**Change in volume per atom and distance to the site's neighbours across point defects in crystals that contain tellurium**

For this table we took 9 point defects in crystals that contain tellurium and ran Stillinger-Weber calculations in LAMMPS to get their change in volume per atom and distance to the site's neighbours.

```json
[
  {"crystal": "CdHg4Te5", "crystal structure": "R3m", "defect": "S-doped, cell of 30 atoms", "change in volume (%)": -1.9, "mean distance to neighbours (Å)": 2.581},
  {"crystal": "Cd2Hg4Te3S3", "crystal structure": "P3m1", "defect": "Se-doped, cell of 36 atoms", "change in volume (%)": 0.7, "mean distance to neighbours (Å)": 2.653},
  {"crystal": "Cd6TeSe5", "crystal structure": "R3", "defect": "Hg-doped, cell of 24 atoms", "change in volume (%)": 0.1, "mean distance to neighbours (Å)": 2.666},
  {"crystal": "Zn2TeSe", "crystal structure": "R3m", "defect": "Cd-doped, cell of 28 atoms", "change in volume (%)": 1.3, "mean distance to neighbours (Å)": 2.672},
  {"crystal": "CdHg2Te3", "crystal structure": "C222", "defect": "Zn-doped, cell of 24 atoms", "change in volume (%)": -1.4, "mean distance to neighbours (Å)": 2.677},
  {"crystal": "Hg2TeS", "crystal structure": "P3m1", "defect": "Cd-doped, cell of 36 atoms", "change in volume (%)": 0.0, "mean distance to neighbours (Å)": 2.688},
  {"crystal": "ZnTe", "crystal structure": "wurtzite", "defect": "Hg-doped, cell of 36 atoms", "change in volume (%)": 1.0, "mean distance to neighbours (Å)": 2.762},
  {"crystal": "ZnCdTe2", "crystal structure": "P3m1", "defect": "Hg-doped, cell of 48 atoms", "change in volume (%)": 0.0, "mean distance to neighbours (Å)": 2.768},
  {"crystal": "CdTe", "crystal structure": "wurtzite", "defect": "Hg-doped, cell of 36 atoms", "change in volume (%)": 0.0, "mean distance to neighbours (Å)": 2.800}
]
```

- We looked for a link between distance to the site's neighbours and change in volume per atom and, for these crystals, did not find a clear one.
- With almost equal distances to the site's neighbours (2.672 Å for Cd-doped Zn2TeSe, 2.677 Å for Zn-doped CdHg2Te3), the two still differed clearly in change in volume per atom, 1.3 % against -1.4 %.
- For distance to the site's neighbours, the range ran from 2.581 Å for S-doped CdHg4Te5 up to 2.800 Å for Hg-doped CdTe.
- Averaged over the 4 crystals that contain mercury, the distance to the site's neighbours came to 2.650 Å, and over the rest to 2.734 Å.